Calculations with r2SCAN, carried out in the unnamed plane-wave code, gave the Fermi velocity and degree of spin polarisation near the Fermi level of 9 crystals that contain aluminium shown in the table. The geometries used here were taken from earlier relaxations with PBEsol. The values of mean atomic mass were taken from the formulas and were not part of the computed results.

| crystal | mean Fermi velocity (×10⁵ m/s) | degree of spin polarisation (%) | mean atomic mass (u) |
|---|---|---|---|
| AlCoAgPt (F-43m) | 7.59 | 30 | 97.22 |
| Al2CoIr (P4/mmm) | 6.73 | 38 | 76.28 |
| MnAl2Ir (P4/mmm) | 5.08 | 19 | 75.28 |
| MnAl2Co (P4/mmm) | 4.90 | 2 | 41.96 |
| MnAl2Ni (P4/mmm) | 4.67 | 9 | 41.90 |
| AlCoCuIr (I-4m2) | 4.26 | 38 | 85.42 |
| AlCoNiCu (I-4m2) | 3.78 | 57 | 52.04 |
| AlFe (CsCl type) | 3.21 | 82 | 41.41 |
| VAlCo2 (Heusler) | 3.18 | 98 | 48.95 |

On the whole, the Fermi velocity and the degree of spin polarisation near the Fermi level moved in opposite directions: crystals whose Fermi velocity was higher mostly had a lower degree of spin polarisation near the Fermi level. An exception was AlCoAgPt, whose Fermi velocity of 7.59 ×10⁵ m/s exceeded the 4.90 ×10⁵ m/s of MnAl2Co, while its degree of spin polarisation near the Fermi level of 30 % was higher than the 2 % of MnAl2Co.

The calculations say nothing about whether each of these crystals can be prepared. Some have only been proposed in theory.